Data on ionisation energy, minimum direct gap and electron affinity for films that contain lithium

This table contains calculated ionisation energy, minimum direct gap and electron affinity for 9 films that contain lithium. Method: HSE06. Program: VASP 6.6.1. All structures had been relaxed with PBE before these calculations.

```
crystal	crystal structure	film	ionisation energy (eV)	minimum direct gap (eV)	electron affinity (eV)
LiCl(001)	rock salt	7.7 Å	8.010	7.045	1.07
Li2S(110)	antifluorite	8.1 Å	6.112	4.541	1.57
Li4SeS(11-20)	R-3m	8.3 Å	5.924	4.179	1.75
Li2HIO(001)	Pnma	13.2 Å	6.522	4.772	1.75
Li3Bi(0001)	P6_3/mmc	8.5 Å	3.377	1.432	1.95
Li4AgCl5(100)	I4/mmm	3.7 Å	7.389	4.786	2.64
Li2PdH4(101)	I4/mmm	3.7 Å	6.240	4.023	2.74
LiCdAs(110)	half-Heusler	8.9 Å	4.598	1.185	3.41
LiInTe2(110)	I-42d	6.9 Å	6.030	2.430	3.60
```

Crystals with a larger electron affinity tend to have a smaller minimum direct gap. Against the trend, Li4AgCl5(100), although its electron affinity (2.64 eV) is larger than that of Li4SeS(11-20) (1.75 eV), has a minimum direct gap of 4.786 eV, which is larger than the 4.179 eV of Li4SeS(11-20). The electron affinity is largest for LiInTe2(110) (3.60 eV) and smallest for LiCl(001) (1.07 eV).